# Density and volume per atom for a set of crystals that contain lead

This table holds 15 crystals that contain lead. Each row gives the density and volume per atom, calculated with CHGNet 0.3.0 in the chgnet package. Calculations like these leave open whether each crystal can actually be made. A few may exist only on paper.

<table>
<tr><th>crystal</th><th>density (g/cm³)</th><th>volume per atom (Å³)</th></tr>
<tr><td>HfSnPb2O6 (Pmm2)</td><td>9.293</td><td>14.431</td></tr>
<tr><td>RuPbO3 (cubic perovskite)</td><td>9.242</td><td>12.803</td></tr>
<tr><td>CaPb3 (Cu3Au type)</td><td>8.893</td><td>30.888</td></tr>
<tr><td>LuVPb2O6 (P4/mmm)</td><td>8.768</td><td>13.945</td></tr>
<tr><td>SrIrPb2O6 (Fm-3m)</td><td>8.310</td><td>15.790</td></tr>
<tr><td>LiPb (CsCl type)</td><td>7.883</td><td>22.553</td></tr>
<tr><td>SnPb2O4 (P4_2/mbc)</td><td>7.693</td><td>18.412</td></tr>
<tr><td>ZrTiPb2O6 (P4mm)</td><td>7.402</td><td>14.570</td></tr>
<tr><td>Ba2SnPbO6 (Fm-3m)</td><td>7.371</td><td>15.693</td></tr>
<tr><td>HfAl2PbO6 (P-3m1)</td><td>7.225</td><td>12.311</td></tr>
<tr><td>SnPbTeSe (R3m)</td><td>7.061</td><td>31.305</td></tr>
<tr><td>SrMgMoPbO6 (I-4)</td><td>6.540</td><td>12.976</td></tr>
<tr><td>Sr2ZrPbO6 (Amm2)</td><td>6.153</td><td>15.373</td></tr>
<tr><td>MgPbTeSe (P3m1)</td><td>5.315</td><td>34.215</td></tr>
<tr><td>Li2MgPbP2O8 (P-3)</td><td>4.601</td><td>11.221</td></tr>
</table>

Li2MgPbP2O8 shows the smallest volume per atom, 11.221 Å³. MgPbTeSe shows the largest, 34.215 Å³. The volume per atom neither rises nor falls in any clear way with the density here. Density is the mean atomic mass divided by the volume per atom. With mass in u and volume in Å³, we multiply by 1.6605 to get g/cm³.